Calculated maximum shift of a host atom and defect formation energy of carbon interstitials

For 10 carbon interstitials, the maximum shift of a host atom and defect formation energy were calculated with PET-OMAD-S using UPET 0.3.1 and are given below.

```
crystal  crystal structure                                                                       defect  max. shift of a host atom (Å)  defect formation energy (eV)
Hf2InN            P6_3/mmc                                             C interstitial, cell of 33 atoms                            2.3                           1.5
Si4GeC3              P-43m                                             C interstitial, cell of 33 atoms                            1.9                           1.4
ZrHfN2                R-3m                                             C interstitial, cell of 29 atoms                            1.4                           4.4
HfMo2          cubic Laves                                             C interstitial, cell of 25 atoms                            0.5                           1.1
TiVC2                 R-3m                                             C interstitial, cell of 29 atoms                            0.5                           2.9
WMo5                P4/mmm                                             C interstitial, cell of 25 atoms                            0.4                           1.6
Hf4Al3              P6/mmm                                             C interstitial, cell of 29 atoms                            0.4                           1.0
ZrHfCN                 R3m                                             C interstitial, cell of 29 atoms                            0.4                           4.2
W                      bcc                                             C interstitial, cell of 33 atoms                            0.4                           1.8
Nb2AlC            P6_3/mmc  C interstitial, −0.75% biaxial strain in the (0001) plane, cell of 33 atoms                            0.2                           1.0
```

Values of maximum shift of a host atom extend from 0.2 Å, calculated for the C interstitial in Nb2AlC, up to 2.3 Å, calculated for the C interstitial in Hf2InN. No clear relation between the defect formation energy and the maximum shift of a host atom is apparent in this table. The 3 crystals that contain nitrogen have a mean maximum shift of a host atom of 1.4 Å, against 0.6 Å for the remaining ones. Neutral defects are assumed throughout, and their energies are referred to the pure elements, with which atoms are exchanged.